The calculations used PBE as implemented in GPAW. They were carried out for 16 films with (11-20) faces. The table gives the resulting minimum direct gap, surface energy and electron affinity.

\begin{tabular}{lrrrrr}
\hline
crystal & crystal structure & film & minimum direct gap (eV) & surface energy (J/m²) & electron affinity (eV) \\
\hline
BePdF6(11-20) & R-3 & 12.0 Å & 0.3 & 0.4 & 9.0 \\
Na3Li3Sb2(11-20) & P3m1 & 5.1 Å & 0.4 & 0.3 & 2.0 \\
GaInSb2(11-20) & R3m & 6.8 Å & 0.5 & 0.4 & 4.4 \\
SiGe2Pb3(11-20) & P3m1 & 4.5 Å & 0.6 & 0.4 & 4.1 \\
GeSnSe2(11-20) & R3m & 8.2 Å & 1.0 & 0.2 & 3.9 \\
CdHgSeS(11-20) & P3m1 & 8.6 Å & 1.2 & 0.2 & 4.6 \\
SnPb2SeS2(11-20) & P3m1 & 8.5 Å & 1.3 & 0.2 & 3.3 \\
LiGaSe2(11-20) & R3m & 8.1 Å & 1.4 & 0.2 & 4.4 \\
MgZn3O4(11-20) & P3m1 & 6.6 Å & 1.8 & 1.0 & 4.1 \\
AlGaInP3(11-20) & P3m1 & 4.0 Å & 2.1 & 0.6 & 3.5 \\
Al3As2P(11-20) & P3m1 & 4.0 Å & 2.2 & 0.6 & 3.7 \\
MgSiO3(11-20) & R3c & 4.9 Å & 3.2 & 1.0 & 3.1 \\
BaCO3(11-20) & R3m & 5.4 Å & 4.0 & 0.4 & 1.3 \\
KBrO3(11-20) & R3m & 6.0 Å & 4.7 & 0.1 & 2.1 \\
BaSrF4(11-20) & R-3m & 8.6 Å & 5.5 & 0.4 & 1.0 \\
LiCl(11-20) & wurtzite & 13.7 Å & 5.9 & 0.2 & 1.7 \\
\hline
\end{tabular}

Sorted by minimum direct gap, the table starts with BePdF6(11-20) at 0.3 eV. It ends with LiCl(11-20) at 5.9 eV. In most pairs of crystals, the one with the larger electron affinity has the smaller minimum direct gap. An exception appears with MgZn3O4(11-20) and Na3Li3Sb2(11-20). With 4.1 eV, MgZn3O4(11-20) has the larger electron affinity, while Na3Li3Sb2(11-20) has 2.0 eV. The minimum direct gap of MgZn3O4(11-20), 1.8 eV, is larger than the 0.4 eV of Na3Li3Sb2(11-20).